For 17 crystals of two elements, the table gives density, formation energy and mean nearest-neighbour distance as calculated with SCAN in VASP.

\begin{tabular}{lrrr}
\hline
crystal & density (g/cm³) & formation energy (eV/atom) & mean nearest-neighbour distance (Å) \\
\hline
TlCl (Cmcm) & 6.6 & -1.12 & 2.944 \\
InBi (zinc blende) & 7.1 & -0.09 & 2.914 \\
TiAl (R-3m) & 3.7 & -0.22 & 2.844 \\
TiAl (WC type) & 3.8 & -0.30 & 2.832 \\
PdTe (NiAs type) & 9.2 & -0.42 & 2.785 \\
LiI (zinc blende) & 3.4 & -1.50 & 2.768 \\
WMo (Cmmm) & 14.9 & -0.01 & 2.728 \\
ReW4 (R-3m) & 20.1 & 0.01 & 2.698 \\
TiRh3 (Cu3Au type) & 10.8 & -0.71 & 2.686 \\
MoSi2 (I4/mmm) & 6.3 & -0.46 & 2.586 \\
Ge9Sn (R3m) & 5.3 & 0.03 & 2.476 \\
TaP (P-62m) & 10.0 & -0.33 & 2.415 \\
TaN (rock salt) & 15.4 & -0.90 & 2.191 \\
HfO2 (rutile) & 9.5 & -3.88 & 2.072 \\
Sn3N4 (I-43d) & 6.6 & 0.25 & 2.053 \\
Si2C (I4\_1/amd) & 2.9 & 0.18 & 1.941 \\
SnC3 (P-4m2) & 6.3 & 1.53 & 1.803 \\
\hline
\end{tabular}

In this table the formation energy and the density show no clear relation. Of the crystals in the table, ReW4 has the highest density, 20.1 g/cm³, and Si2C the lowest density, 2.9 g/cm³.